### Worked example: mean nearest-neighbour distance and surface energy of films with (11-20) faces that contain carbon

Using SevenNet-l3i5 as implemented in SevenNet, the mean nearest-neighbour distance and surface energy were calculated for 15 films with (11-20) faces that contain carbon. The results are shown below.

```
crystal          crystal structure    film  mean nearest-neighbour distance (Å)  surface energy (J/m²)
WSiC2(11-20)                P6_3mc   6.2 Å                               1.8833                   2.51
CrMoCN(11-20)                 P3m1   7.0 Å                               1.9120                   2.16
Si2Ge3C3(11-20)               P3m1   4.9 Å                               1.9146                   0.72
TiCrC2(11-20)                 R-3m   8.8 Å                               1.9746                   2.48
HfTiCN(11-20)                  R3m   6.3 Å                               2.0291                   2.66
TaMoCN(11-20)                 P3m1   5.9 Å                               2.0550                   1.57
TiNbC(11-20)                  P3m1   6.2 Å                               2.0582                   2.44
ZrVWC2(11-20)                  R3m   7.7 Å                               2.0642                   3.13
TaMoC2(11-20)                P-6m2   5.9 Å                               2.0935                   2.83
WC(11-20)                  WC type  10.2 Å                               2.1451                   4.89
TaNbC2(11-20)                P-6m2   4.5 Å                               2.1537                   2.70
HfNbC2(11-20)                P-6m2   6.4 Å                               2.1564                   2.54
ZrNbC2(11-20)                 R-3m   4.9 Å                               2.2082                   2.94
Y2C(11-20)                    R-3m   7.1 Å                               2.2852                   1.00
Zr2InC(11-20)             P6_3/mmc   5.0 Å                               2.4331                   1.57
```

In this table, the surface energy and the mean nearest-neighbour distance show no clear relation.